### Crystals of four elements and their calculated maximum atomic spin moment, density of states near the Fermi level and degree of spin polarisation near the Fermi level

The table below lists the maximum atomic spin moment, density of states near the Fermi level and degree of spin polarisation near the Fermi level of 13 crystals of four elements, as calculated with PBE in VASP. All structures entered the calculations in the form obtained from an earlier relaxation with LDA. The column of mean atomic masses is derived from the formulas and not from the calculations.

| crystal | max. spin moment of an atom (μB) | DOS within 0.2 eV of the Fermi level (states/eV per atom) | mean atomic mass (u) | degree of spin polarisation (%) |
|---|---|---|---|---|
| La2CoRuO6 (Fm-3m) | 1.6 | 0.520 | 53.38 | 53 |
| YV2CoH6 (Amm2) | 1.1 | 0.360 | 25.58 | 14 |
| SrCaVO4 (I4mm) | 0.7 | 0.298 | 34.66 | 82 |
| La2Fe3AuSi4 (P-4m2) | 1.3 | 0.696 | 75.47 | 13 |
| YFe2CoH6 (Amm2) | 2.1 | 0.609 | 26.56 | 46 |
| Fe3NiPtRu (P3m1) | 2.5 | 1.155 | 87.06 | 29 |
| FeNiPt2Si2 (R-3m) | 2.9 | 0.519 | 93.48 | 34 |
| Sr2HfFeO6 (Fm-3m) | 1.6 | 0.341 | 50.56 | 100 |
| TaNbCrC3 (I4mm) | 1.9 | 0.386 | 60.31 | 6 |
| CaVPbO4 (I4mm) | 0.8 | 0.276 | 51.75 | 83 |
| Fe3NiPdPt (P3m1) | 2.8 | 0.567 | 87.95 | 50 |
| La2Mn3AuSi4 (P-4m2) | 3.0 | 0.697 | 75.19 | 20 |
| Fe3CoNiPt (P3m1) | 2.6 | 0.867 | 80.04 | 35 |

In most cases, the crystals whose mean atomic mass is higher are also those whose maximum atomic spin moment is larger. The tendency does not hold in every case. Compare La2Fe3AuSi4 and YFe2CoH6: the former has the higher mean atomic mass (75.47 u against 26.56 u), but its maximum atomic spin moment is smaller (1.3 μB against 2.1 μB). Of the crystals in the table, La2Mn3AuSi4 has the largest maximum atomic spin moment, at 3.0 μB, and SrCaVO4 the smallest, at 0.7 μB.